Computed band gap and mean nearest-neighbour distance for a set of crystals of space group Ama2

The band gap and mean nearest-neighbour distance in this table belong to 11 crystals of space group Ama2 and result from calculations with PBE in VASP 6.6.1.

| crystal | band gap (eV) | mean nearest-neighbour distance (Å) |
|---|---|---|
| CaCO3 | 4.6 | 1.51 |
| TaNb2Sb | 0.0 | 2.72 |
| Ta2NbSb | 0.0 | 2.72 |
| NbV2In | 0.0 | 2.62 |
| Al2GaInN4 | 1.8 | 1.94 |
| Ta3CN2 | 0.0 | 2.10 |
| MgMn2Ir | 0.0 | 2.69 |
| BaCu2SnSe4 | 0.4 | 2.59 |
| Al2PbO4 | 4.0 | 1.85 |
| Fe2PbO4 | 1.5 | 1.92 |
| Si2GeC | 0.0 | 1.97 |

In general, a larger band gap goes with a smaller mean nearest-neighbour distance in this table. The tendency breaks for BaCu2SnSe4 and Si2GeC. With 0.4 eV against 0.0 eV, the band gap of BaCu2SnSe4 is larger, yet its mean nearest-neighbour distance (2.59 Å) is larger than that of Si2GeC (1.97 Å).